# Table of elastic constant C44, band gap, elastic constant C12 and elastic constant C33 for crystals that contain tellurium

The following table covers 6 crystals that contain tellurium. The elastic constant C44, band gap, elastic constant C12 and elastic constant C33 given there were calculated in VASP 6.6.1 with r2SCAN.

\begin{tabular}{lrrrr}
\hline
crystal & C44 (GPa) & band gap (eV) & C12 (GPa) & C33 (GPa) \\
\hline
PdTe (NiAs type) & 15.43 & 0.0 & 104.89 & 150 \\
Cd2HgTe3 (P3m1) & 12.11 & 0.4 & 31.02 & 67 \\
AlAuTe2 (I-42d) & 27.98 & 0.7 & 46.48 & 72 \\
CdHg2Te2Se (P3m1) & 11.59 & 0.0 & 33.51 & 69 \\
Cs4TeS (R-3m) & 5.40 & 2.1 & 9.97 & 19 \\
Mg2CdTe2Se (P3m1) & 12.94 & 1.7 & 31.43 & 70 \\
\hline
\end{tabular}

The band gap and the elastic constant C12 tend to move in opposite directions: crystals with a larger band gap mostly show a lower elastic constant C12. An exception can be seen in AlAuTe2, whose band gap (0.7 eV) is larger than that of Cd2HgTe3 (0.4 eV), while its elastic constant C12 (46.48 GPa) is higher than that of Cd2HgTe3 (31.02 GPa).